The following table gives volume per atom and density for 12 crystals that contain sulfur. These are calculated values, obtained with VASP 6.6.1 at the PBE level. The mean atomic mass column comes from the formula alone and involves no calculation.

| crystal | volume per atom (Å³) | density (g/cm³) | mean atomic mass (u) |
|---|---|---|---|
| Be7S (I-4m2) | 13.5 | 1.5 | 11.9 |
| Mg3BeS (P-31m) | 19.4 | 2.0 | 22.8 |
| BeS2 (P4mm) | 22.0 | 1.8 | 24.4 |
| ScBS3 (cubic perovskite) | 15.2 | 3.3 | 30.4 |
| AsS5 (P6/mmm) | 19.4 | 3.3 | 39.2 |
| K5AgS3 (P6/mmm) | 43.1 | 1.7 | 44.4 |
| NbInS4 (P6/mmm) | 18.1 | 5.1 | 56.0 |
| HoS4 (P-43m) | 22.7 | 4.3 | 58.6 |
| TeS2 (CdI2 type) | 28.1 | 3.8 | 63.9 |
| MgCd2SeS2 (P4/mmm) | 25.0 | 4.3 | 65.4 |
| BiSbS4 (R-3m) | 24.4 | 5.2 | 76.5 |
| PbS (CsCl type) | 24.4 | 8.2 | 119.6 |

For density, the extremes are PbS at 8.2 g/cm³ and Be7S at 1.5 g/cm³, the former being the highest and the latter the lowest in the table. There is a general tendency for the mean atomic mass to be higher where the density is higher. This does not hold for every pair. Mg3BeS has the higher density (2.0 g/cm³ against 1.7 g/cm³ for K5AgS3), yet its mean atomic mass is lower: 22.8 u against 44.4 u. Although the atoms of K5AgS3 are heavier than those of Mg3BeS, K5AgS3 is less dense. The reason is its larger volume per atom, 43.1 Å³ compared with 19.4 Å³. The 3 crystals that contain beryllium have a mean density of 1.8 g/cm³, against 4.4 g/cm³ for the remainder.